# Distance to the site's neighbours and maximum gap near the Fermi level of point defects in crystals that contain gallium

Below are the distance to the site's neighbours and maximum gap near the Fermi level of 10 point defects in crystals that contain gallium. Each value was computed with r2SCAN in the unnamed code.

| crystal | crystal structure | defect | mean distance to neighbours (Å) | max. gap near the Fermi level (eV) |
|---|---|---|---|---|
| AlGa7As8 | Pm | Ge-doped, cell of 32 atoms | 2.421 | 1.025 |
| ScGaIn2O6 | R3 | Cd-doped, cell of 40 atoms | 2.222 | 2.568 |
| GaCdSbS | R3m | Hg-doped, cell of 28 atoms | 2.701 | 0.217 |
| Ga2Se3 | Cc | Cl-doped, cell of 50 atoms | 2.550 | 1.497 |
| Ga3InP4 | Amm2 | Mg-doped, cell of 32 atoms | 2.462 | 1.455 |
| Ga2Ag2TeSe3 | Fmm2 | Mg-doped, cell of 32 atoms | 2.615 | 0.228 |
| GaAs | wurtzite | Cu-doped, cell of 36 atoms | 2.366 | 0.820 |
| Al2GaInO6 | R3 | Sn-doped, cell of 40 atoms | 2.082 | 3.315 |
| GaN | zinc blende | 3.7% Cr | 1.954 | 1.438 |
| GaIn3P4 | Amm2 | 12.5% Se | 2.662 | 0.602 |

With some exceptions, the crystals with larger distances to the site's neighbours are those with smaller maximum gaps near the Fermi level. Cl-doped Ga2Se3 and Cu-doped GaAs run against this tendency. Although the distance to the site's neighbours of Cl-doped Ga2Se3 is larger, 2.550 Å as against 2.366 Å, its maximum gap near the Fermi level (1.497 eV) is larger than that of Cu-doped GaAs (0.820 eV). The maximum gap near the Fermi level is largest for Sn-doped Al2GaInO6 (3.315 eV) and smallest for Hg-doped GaCdSbS (0.217 eV).